# Crystals that contain indium: mean nearest-neighbour distance and minimum direct gap

Below are the mean nearest-neighbour distance and minimum direct gap of 9 crystals that contain indium, all computed with PBEsol using Quantum ESPRESSO 7.5.

```
crystal      structure  mean nearest-neighbour distance (Å)  minimum direct gap (eV)
Al2Ga3InAs6       P3m1                               2.4641                    0.184
GaIn5P6          P-4m2                               2.5018                    0.641
AlInS2            C2/c                               2.4308                    0.807
AlGa2InP4         P3m1                               2.3804                    0.847
In2CdSe4         P-42m                               2.6097                    0.878
Al2In3As2P3       Imm2                               2.4674                    0.897
YAlInN3           I4mm                               2.0892                    1.009
In4TeSeS2           Pm                               2.6031                    1.082
InAlN2            C2/m                               2.1276                    1.968
```

Across these crystals, mean nearest-neighbour distance and minimum direct gap do not follow each other in any clear way. The mean nearest-neighbour distance ranges from 2.0892 Å for YAlInN3 to 2.6097 Å for In2CdSe4.